### Table of minimum direct gap and mean nearest-neighbour distance for films that contain chlorine

This table gives the minimum direct gap and mean nearest-neighbour distance of 8 films that contain chlorine as calculated with PBE in VASP.

| crystal | crystal structure | film | minimum direct gap (eV) | mean nearest-neighbour distance (Å) |
|---|---|---|---|---|
| Ag3BrCl2(100) | Immm | 8.0 Å | 1.18 | 2.664 |
| NaLiCl2(110) | – | 8 Å, Li at the surface | 4.53 | 2.529 |
| K2NaCl3(110) | I4/mmm | 9.3 Å | 4.81 | 2.924 |
| KCl(110) | – | 8 Å, K at the surface | 4.12 | 3.287 |
| Cs2TeCl6(111) | Fm-3m | 12.5 Å | 2.93 | 2.828 |
| Cs2SnCl6(100) | Fm-3m | 15.2 Å | 2.65 | 2.744 |
| KClO4(001) | Pnma | 7.4 Å | 5.49 | 1.698 |
| Cs2PbCl6(111) | Fm-3m | 6.3 Å | 1.65 | 2.816 |

No crystal here exceeds KCl(110) in mean nearest-neighbour distance, which reaches 3.287 Å, and none falls below KClO4(001), which comes to 1.698 Å. For this set of crystals, knowing the minimum direct gap says little about the mean nearest-neighbour distance.